### Calculated density, mean nearest-neighbour distance and density of states near the Fermi level of crystals that contain phosphorus

The following data cover 21 crystals that contain phosphorus. Their density, mean nearest-neighbour distance and density of states near the Fermi level were calculated with PBEsol, using GPAW 26.7.0. The column of mean atomic mass follows directly from each formula rather than from the calculations.

```
crystal      structure  density (g/cm³)  mean nearest-neighbour distance (Å)  mean atomic mass (u)  DOS within 0.2 eV of the Fermi level (states/eV per atom)
Ba2P              R-3m             3.51                                3.145                101.88                                                       0.67
InP          rock salt             5.97                                2.727                 72.90                                                       0.52
In2BiP             R3m             6.28                                2.637                117.40                                                       0.16
Mg3Ag2P2S       P4/mmm             4.50                                2.631                 47.83                                                       0.37
ZrP           P6_3/mmc             5.61                                2.594                 61.10                                                       0.28
InPt5P          P4/mmm            17.10                                2.535                160.17                                                       0.18
ZnCd5BiAsP2       Amm2             6.61                                2.517                 97.33                                                       0.10
Al4P2TeSe         Fmm2             3.76                                2.467                 47.06                                                       0.31
RuWP2           Pmn2_1            10.50                                2.432                 86.71                                                       0.60
Cu3SbP            Pmm2             6.88                                2.375                 68.67                                                       0.34
TaCr2WP4          Amm2             9.12                                2.364                 74.08                                                       0.44
Nb4P3C            Pmmm             6.71                                2.362                 59.57                                                       0.57
ZrCu2P2          P-3m1             6.17                                2.356                 56.05                                                       0.14
SnP3              R-3m             4.35                                2.343                 52.91                                                       0.24
Cu3P             P-3m1             7.40                                2.341                 55.40                                                       0.26
Cu3P          P6_3/mmc             7.43                                2.311                 55.40                                                       0.08
VMnP2           Pmn2_1             5.75                                2.306                 41.96                                                       0.74
MnRuP2          P2_1/m             7.47                                2.281                 54.49                                                       0.58
ZnSiP2             R3m             3.41                                2.248                 38.85                                                       0.14
ScBP2            P-3m1             3.32                                2.235                 29.43                                                       0.27
CaGeBP          P4/nmm             3.60                                2.231                 38.62                                                       0.27
```

Crystals with a higher mean atomic mass tend to have a larger mean nearest-neighbour distance as well. TaCr2WP4 is an exception: its mean atomic mass is higher than that of Mg3Ag2P2S (74.08 u against 47.83 u), yet its mean nearest-neighbour distance is smaller (2.364 Å against 2.631 Å). The comparison of ZrCu2P2 with Al4P2TeSe gives a further exception. The mean atomic mass is 56.05 u for ZrCu2P2 and 47.06 u for Al4P2TeSe, so ZrCu2P2 has the higher mean atomic mass, yet its mean nearest-neighbour distance of 2.356 Å is smaller than the value of 2.467 Å for Al4P2TeSe. Of the crystals listed, Ba2P has the largest mean nearest-neighbour distance (3.145 Å) and CaGeBP the smallest mean nearest-neighbour distance (2.231 Å).